Minimum direct gap, electron affinity and mean nearest-neighbour distance across films with (11-20) faces

This table covers 8 films with (11-20) faces. Its columns give the minimum direct gap, electron affinity and mean nearest-neighbour distance, computed with PBEsol using VASP 6.6.1.

\begin{tabular}{lrrrrr}
\hline
crystal & crystal structure & film & minimum direct gap (eV) & electron affinity (eV) & mean nearest-neighbour distance (Å) \\
\hline
ZnCd4Te5(11-20) & R3m & 4.5 Å & 2.041 & 3.35 & 2.690 \\
Mg2Zn2SeS3(11-20) & P3m1 & 3.9 Å & 2.933 & 3.39 & 2.316 \\
In3AsP2(11-20) & P3m1 & 4.2 Å & 1.757 & 3.64 & 2.507 \\
AlInSbN(11-20) & P3m1 & 3.9 Å & 1.487 & 3.66 & 2.068 \\
Ga2InSb3(11-20) & P3m1 & 8.8 Å & 0.892 & 4.00 & 2.671 \\
CdSnBiSb(11-20) & R3m & 4.7 Å & 0.676 & 4.17 & 2.774 \\
Al4GaSb4P(11-20) & R3m & 8.5 Å & 1.059 & 4.24 & 2.562 \\
GaInAsN(11-20) & P3m1 & 7.2 Å & 0.532 & 4.38 & 2.145 \\
\hline
\end{tabular}

In the table, GaInAsN(11-20) has the largest electron affinity. That value is 4.38 eV. At the other end sits ZnCd4Te5(11-20), with 3.35 eV. Now compare the electron affinity with the minimum direct gap. Crystals whose electron affinity is larger mostly have a smaller minimum direct gap. This is a tendency, not a strict rule. Compare Mg2Zn2SeS3(11-20) with ZnCd4Te5(11-20). The electron affinity is 3.39 eV for Mg2Zn2SeS3(11-20) and 3.35 eV for ZnCd4Te5(11-20). The minimum direct gap is 2.933 eV for Mg2Zn2SeS3(11-20) and 2.041 eV for ZnCd4Te5(11-20). So here the trend breaks, since the minimum direct gap of Mg2Zn2SeS3(11-20) is larger.